Table of Poisson's ratio and maximum zone-centre phonon frequency without LO shift for crystals that contain rhodium

This table collects calculated Poisson's ratio and maximum zone-centre phonon frequency without LO shift for 12 crystals that contain rhodium. The method throughout is HSE06, and the program is the unnamed code.

| crystal | structure | Poisson's ratio | max. phonon at Γ, no LO shift (cm⁻¹) |
|---|---|---|---|
| In2Rh | antifluorite | 0.36 | 162.79 |
| Ta6RhIr | Pm-3 | 0.27 | 283.66 |
| NbCo2Rh | P4/mmm | 0.25 | 279.95 |
| Al3Rh5 | Cmmm | 0.30 | 374.58 |
| NbAl5Rh4 | P4/mmm | 0.27 | 417.33 |
| Al4Ni3Rh | P4/mmm | 0.34 | 400.24 |
| Ta2Al3Rh | P6_3/mmc | 0.25 | 534.41 |
| In2Rh | P4/mmm | 0.31 | 208.76 |
| PtRhSi | half-Heusler | 0.34 | 356.19 |
| GaRh5P | P4/mmm | 0.33 | 355.89 |
| NbRhIr2 | P4/mmm | 0.23 | 220.17 |
| TiAl5Rh | P4/mmm | 0.26 | 362.43 |

Knowing the Poisson's ratio of a crystal here tells one little about its maximum zone-centre phonon frequency without LO shift. The 3 crystals that contain niobium have a mean Poisson's ratio of 0.25. For the others the mean is 0.31. Of the crystals listed, In2Rh (antifluorite) has the highest Poisson's ratio, at 0.36, and NbRhIr2 has the lowest Poisson's ratio, at 0.23.